**Mean nearest-neighbour distance and maximum zone-centre phonon frequency without LO shift of crystals that contain indium**

The following table collects mean nearest-neighbour distance and maximum zone-centre phonon frequency without LO shift for 8 crystals that contain indium. These are calculated values, obtained with r2SCAN+D4 using VASP. The mean atomic mass in the table is not a result of the calculations. It follows directly from the formula.

```
crystal    structure  mean atomic mass (u)  mean nearest-neighbour distance (Å)  max. phonon at Γ, no LO shift (cm⁻¹)
InB3Sb4        P-43m                    79                                2.397                                   523
AlInP2          P3m1                    51                                2.407                                   424
InAs        wurtzite                    95                                2.634                                   215
GaInAs2        P-4m2                    84                                2.508                                   258
In2AsP          P3m1                    84                                2.574                                   309
InAs     zinc blende                    95                                2.636                                   213
InN      zinc blende                    64                                2.161                                   462
In2AsP         P-4m2                    84                                2.578                                   302
```

If we compare the maximum zone-centre phonon frequency without LO shift with the mean nearest-neighbour distance, we see a general tendency for a higher maximum zone-centre phonon frequency without LO shift to come with a smaller mean nearest-neighbour distance. The tendency is not without exceptions. Compare InB3Sb4 with InN: the maximum zone-centre phonon frequency without LO shift of InB3Sb4, 523 cm⁻¹, is higher than the 462 cm⁻¹ of InN, and yet the mean nearest-neighbour distance of InB3Sb4, 2.397 Å, is larger than that of InN, 2.161 Å. If we take the 5 crystals that contain arsenic, their mean maximum zone-centre phonon frequency without LO shift is 259 cm⁻¹. For the remaining crystals it is 470 cm⁻¹. Of all the crystals listed, InB3Sb4 has the highest maximum zone-centre phonon frequency without LO shift, at 523 cm⁻¹. The lowest maximum zone-centre phonon frequency without LO shift belongs to InAs (zinc blende), at 213 cm⁻¹.